Calculated minimum direct gap, density, formation energy and mean nearest-neighbour distance for crystals that contain sulfur

We used the unnamed code with r2SCAN to calculate the minimum direct gap, density, formation energy and mean nearest-neighbour distance of 12 crystals that contain sulfur, and the table summarizes what came out. Calculations of this kind leave open whether every crystal here can be made, and some of them exist only on paper.

\begin{tabular}{lrrrr}
\hline
crystal & minimum direct gap (eV) & density (g/cm³) & formation energy (eV/atom) & mean nearest-neighbour distance (Å) \\
\hline
ZnAg2SnS4 (I-42m) & 0.7 & 4.783 & -0.498 & 2.411 \\
AlGaIn2S6 (R3) & 1.7 & 4.323 & -0.846 & 2.440 \\
Al2CuAuS4 (I-4) & 1.7 & 4.700 & -0.858 & 2.299 \\
TiZnCuAgS4 (I-4) & 1.1 & 4.239 & -0.873 & 2.325 \\
MgS2 (P6\_3/mmc) & 1.4 & 2.387 & -1.022 & 2.258 \\
MgCd3S4 (I-42m) & 2.1 & 4.122 & -1.035 & 2.486 \\
Be2AlCuS4 (I-42m) & 2.7 & 3.006 & -1.090 & 2.168 \\
Zr4Se7S (C2) & 1.9 & 3.897 & -1.272 & 2.506 \\
Mg6TeSeS4 (P3m1) & 1.9 & 2.670 & -1.496 & 2.486 \\
ThKCuS3 (Cmcm) & 2.3 & 4.749 & -1.715 & 2.565 \\
Sc2S3 (C2/m) & 1.7 & 2.893 & -2.178 & 2.512 \\
Ba3Zr2S7 (I4/mmm) & 1.1 & 4.205 & -2.212 & 2.701 \\
\hline
\end{tabular}

At one end of the range sits ZnAg2SnS4, whose formation energy is −0.498 eV/atom, and at the other end sits Ba3Zr2S7, with −2.212 eV/atom. As a rule, though not in every case, the crystals with a larger mean nearest-neighbour distance are those with a lower formation energy. A counterexample is AlGaIn2S6, whose mean nearest-neighbour distance (2.440 Å) is larger than that of Be2AlCuS4 (2.168 Å) but whose formation energy (−0.846 eV/atom) is higher than the value for Be2AlCuS4 (−1.090 eV/atom). A similar mean nearest-neighbour distance, 2.506 Å for Zr4Se7S and 2.512 Å for Sc2S3, does not mean a similar formation energy here: the values are −1.272 eV/atom and −2.178 eV/atom.